Comparing formation energy and volume per atom among crystals of space group R3m that contain phosphorus

The table summarizes PBEsol results from the unnamed code for the formation energy and volume per atom of 10 crystals of space group R3m that contain phosphorus. The mean atomic mass is included for reference. It follows from the formula and is not an outcome of the calculations.

\begin{tabular}{lrrr}
\hline
crystal & mean atomic mass (u) & formation energy (eV/atom) & volume per atom (Å³) \\
\hline
Cu4GeP10 & 42.44 & -0.117 & 16.7 \\
AsP & 52.95 & 0.028 & 18.3 \\
Au4PbP10 & 86.99 & -0.121 & 20.2 \\
Al4Sb2PN & 49.55 & -0.133 & 21.7 \\
In8As4P3N & 82.82 & -0.095 & 25.3 \\
Zn2Pb2As3P & 100.11 & 0.047 & 25.4 \\
GaIn3SbP3 & 78.61 & -0.158 & 26.1 \\
Mg2Pb2As3P & 89.84 & -0.070 & 28.2 \\
In4SbAsP2 & 89.74 & -0.131 & 28.3 \\
In5Sb2P3 & 91.05 & -0.102 & 28.9 \\
\hline
\end{tabular}

There is a general trend for the mean atomic mass to be higher where the volume per atom is larger. Still, there are departures from the trend, such as In4SbAsP2 and Zn2Pb2As3P. Here In4SbAsP2 has the larger volume per atom, at 28.3 Å³ against 25.4 Å³, while its mean atomic mass is lower, at 89.74 u against 100.11 u. We see a further exception when comparing GaIn3SbP3 with Au4PbP10. The volume per atom is larger for GaIn3SbP3 than for Au4PbP10 (26.1 Å³ and 20.2 Å³), whereas the mean atomic mass of GaIn3SbP3, 78.61 u, is lower than the 86.99 u of Au4PbP10. Of all entries, In5Sb2P3 shows the largest volume per atom, 28.9 Å³, and Cu4GeP10 the smallest, 16.7 Å³.